## The volume per atom, minimum direct gap and formation energy of selected crystals that contain aluminium, as calculated

Each row of the table corresponds to one of 10 crystals that contain aluminium and gives its volume per atom, minimum direct gap and formation energy. The values were calculated with LDA using the unnamed code.

```
crystal,structure,volume per atom (Å³),minimum direct gap (eV),formation energy (eV/atom)
GaAlAs2,Cm,22.14,0.97,-0.39
SrAl2SnO6,I-42m,9.99,1.03,-2.85
ScAl2BiO6,P4/mmm,9.71,2.76,-2.81
Ti2AlPt2P,R3m,16.53,0.60,-0.93
TaAlO4,Pc,9.47,3.25,-3.28
LaScAl2O6,P4/mmm,9.78,2.52,-3.47
AlInP2,R3m,22.31,1.43,-0.38
LiAlO2,P6_3/mmc,9.46,4.08,-2.84
MgAl2SnO6,R32,9.28,1.70,-2.77
Al5As3P2,R3m,21.37,2.18,-0.52
```

Of all entries, AlInP2 has the largest volume per atom, at 22.31 Å³, while MgAl2SnO6 has the smallest volume per atom, at 9.28 Å³. The volumes per atom and formation energies in the table broadly rise together, so that a crystal with a larger volume per atom usually also has a higher formation energy.

Set against MgAl2SnO6, LaScAl2O6 breaks the pattern: with 9.78 Å³ its volume per atom is larger than the 9.28 Å³ of MgAl2SnO6, but with -3.47 eV/atom its formation energy is lower than the -2.77 eV/atom of MgAl2SnO6. The 6 crystals that contain oxygen have a mean volume per atom of 9.62 Å³, compared with 20.59 Å³ for the rest.